**Table of effective hole mass and volume per atom: crystals that contain arsenic**

The table lists effective hole mass and volume per atom for 7 crystals that contain arsenic, calculated with PBE+D3 in GPAW.

| crystal | structure | hole mass (mₑ) | volume per atom (Å³) |
|---|---|---|---|
| MgZnAsI | P3m1 | 0.385 | 29.630 |
| Al3SbAs2 | P3m1 | 0.228 | 25.212 |
| Al4SbAs3 | Amm2 | 0.220 | 24.700 |
| Al2InAs3 | P3m1 | 0.159 | 24.908 |
| AlGa2In2As3P2 | Cm | 0.116 | 24.201 |
| AlGa2InAs4 | Pm | 0.077 | 24.591 |
| AlGa2InAs4 | P-4m2 | 0.068 | 24.645 |

The volume per atom is mostly larger where the effective hole mass is larger. AlGa2In2As3P2 and AlGa2InAs4 (P-4m2) break the pattern. The effective hole mass of AlGa2In2As3P2 is larger (0.116 mₑ against 0.068 mₑ), but its volume per atom is smaller (24.201 Å³ against 24.645 Å³). The 4 crystals that contain indium have a mean effective hole mass of 0.105 mₑ. The others average 0.278 mₑ. Effective hole mass ranges from 0.068 mₑ for AlGa2InAs4 (P-4m2) to 0.385 mₑ for MgZnAsI.